The table reports density and mean nearest-neighbour distance for 11 crystals of space group C222. These values were not measured but calculated, with PBEsol in VASP 6.6.1. The column of mean atomic masses is given by the formula of each crystal rather than by the calculations.

| crystal | density (g/cm³) | mean nearest-neighbour distance (Å) | mean atomic mass (u) |
|---|---|---|---|
| AuPdSn4Sb4 | 8.502 | 2.8185 | 127 |
| Ti3VSi8 | 4.318 | 2.4939 | 35 |
| Mg3CuAg4 | 7.095 | 2.7496 | 71 |
| CdNiPb8 | 10.943 | 2.8123 | 183 |
| Si5Pb3 | 7.392 | 2.6183 | 95 |
| Al8NiAgIr2 | 6.856 | 2.5334 | 64 |
| Zr2HfNbO8 | 5.840 | 2.0436 | 48 |
| Ti8SeC2S | 4.598 | 2.1481 | 43 |
| V2Zn3Al3 | 5.585 | 2.5882 | 47 |
| Cd2TeSe | 5.761 | 2.6840 | 108 |
| ZrHf3Si8 | 7.427 | 2.6265 | 71 |

A broad positive relation between density and mean atomic mass is seen: the crystals with a higher density mostly show a higher mean atomic mass. One deviation is seen for Mg3CuAg4 compared with Cd2TeSe: the density is higher for Mg3CuAg4 (7.095 g/cm³) than for Cd2TeSe (5.761 g/cm³), whereas the mean atomic mass of Mg3CuAg4 (71 u) is lower than that of Cd2TeSe (108 u). The lower density of Cd2TeSe cannot be attributed to lighter atoms, since its atoms are heavier than those of Mg3CuAg4. It arises instead from a larger volume per atom, 31.1 Å³ against 16.6 Å³.